# Formation energy, minimum optical phonon frequency and elastic constant C12 for a set of crystals that contain copper

The table below lists the formation energy, minimum optical phonon frequency and elastic constant C12 of 8 crystals that contain copper, all calculated with MACE-MPA-0 in MACE 0.3.16.

```
crystal          structure  formation energy (eV/atom)  min. optical phonon at Γ (cm⁻¹)  C12 (GPa)
CuAgPtSn             F-43m                     −0.1167                             80.9     119.93
TiCuMo        half-Heusler                      0.9538                            140.7     106.61
TiCu                  R-3m                      0.0884                            116.5     103.28
Cu2Au4Pd3Sn3          P3m1                      0.0199                             26.4      85.42
NaHfCu3Se4           P-43m                     −0.7107                             58.6      28.70
NiCuIr                P3m1                      0.0660                             96.2     182.13
InCu3Au3Sn5           P3m1                     −0.0967                             28.7      65.38
CuRh               WC type                      0.0696                            105.8     166.79
```

In most cases, a crystal with a higher formation energy also has a higher minimum optical phonon frequency. Against this trend, Cu2Au4Pd3Sn3 has a higher formation energy than CuAgPtSn (0.0199 eV/atom and −0.1167 eV/atom), but a minimum optical phonon frequency that is lower, 26.4 cm⁻¹ as opposed to 80.9 cm⁻¹. A mean minimum optical phonon frequency of 45.3 cm⁻¹ is found for the 3 crystals that contain tin, compared with 103.6 cm⁻¹ for the others. Among these crystals, the highest minimum optical phonon frequency belongs to TiCuMo (140.7 cm⁻¹) and the lowest minimum optical phonon frequency to Cu2Au4Pd3Sn3 (26.4 cm⁻¹).